## Computed minimum direct gap, longitudinal speed of sound and transverse speed of sound for crystals of space group Imm2

We calculated the minimum direct gap, longitudinal speed of sound and transverse speed of sound of 13 crystals of space group Imm2. The method was PBEsol, and the runs were done in VASP 6.6.1.

```
crystal	minimum direct gap (eV)	longitudinal speed of sound (km/s)	transverse speed of sound (km/s)
CsTlP2S6	1.62	2.20	1.239
MgZn2Cd2Te5	1.06	3.48	1.733
Cd3TeSeS	0.44	3.59	1.653
AlGaInSb3	0.19	4.03	2.248
Zn3Hg2SeS4	0.46	4.10	1.983
Na2LiN3O6	2.26	4.35	1.942
AlGaInAs3	0.45	4.77	2.669
GaIn4P5	0.68	5.00	2.745
Zn3SeS2	1.71	5.02	2.637
AlGaInP3	1.42	5.92	3.308
Mg2Zn2CdO5	0.84	5.96	2.659
Al4InAs2P3	1.23	6.13	3.388
Si9Ge	0.64	8.05	4.781
```

Put the transverse speed of sound next to the longitudinal speed of sound. Where the transverse speed of sound is higher, the longitudinal speed of sound is mostly higher as well. AlGaInSb3 and Na2LiN3O6 break the pattern. The transverse speed of sound of AlGaInSb3 is higher: 2.248 km/s against 1.942 km/s. But its longitudinal speed of sound is lower: 4.03 km/s against 4.35 km/s.

The same thing happens with AlGaInAs3 and Zn3SeS2. AlGaInAs3 has a transverse speed of sound of 2.669 km/s, and Zn3SeS2 has 2.637 km/s. That gives AlGaInAs3 the higher transverse speed of sound. But in longitudinal speed of sound it is 4.77 km/s against 5.02 km/s, so AlGaInAs3's longitudinal speed of sound is lower. Take this series: AlGaInP3 5.92 km/s, AlGaInAs3 4.77 km/s, AlGaInSb3 4.03 km/s. One element steps down its group. With each step the longitudinal speed of sound decreases. Si9Ge has the highest longitudinal speed of sound here, 8.05 km/s. CsTlP2S6 has the lowest, 2.20 km/s.